The table lists the mean nearest-neighbour distances of 12 crystals of two elements, calculated with optB88-vdW in VASP 6.6.1. The mean atomic mass is not a calculated result but follows from the formula.

```
crystal    structure  mean nearest-neighbour distance (Å)  mean atomic mass (u)
CS2           rutile                               1.5550                    25
GeC         wurtzite                               2.0055                    42
Si3Sn           P3m1                               2.4385                    51
FeCo            R-3m                               2.5031                    57
FeCu3     Cu3Au type                               2.5745                    62
Ni3Ge     Cu3Au type                               2.5281                    62
HfS2       CdI2 type                               2.5517                    81
SnSe2      CdI2 type                               2.7584                    92
GeSn     zinc blende                               2.6970                    96
Hf2Ag         I4/mmm                               3.0084                   155
MoPb2         P6_222                               2.9905                   170
Au5Pt3          R-3m                               2.8652                   196
```

Of all entries, Hf2Ag reaches the largest mean nearest-neighbour distance (3.0084 Å) and CS2 the smallest (1.5550 Å). Crystals with a higher mean atomic mass mostly have a larger mean nearest-neighbour distance as well. Au5Pt3 and Hf2Ag run against this tendency: Au5Pt3 has the higher mean atomic mass (196 u against 155 u), yet its mean nearest-neighbour distance is smaller, 2.8652 Å against 3.0084 Å.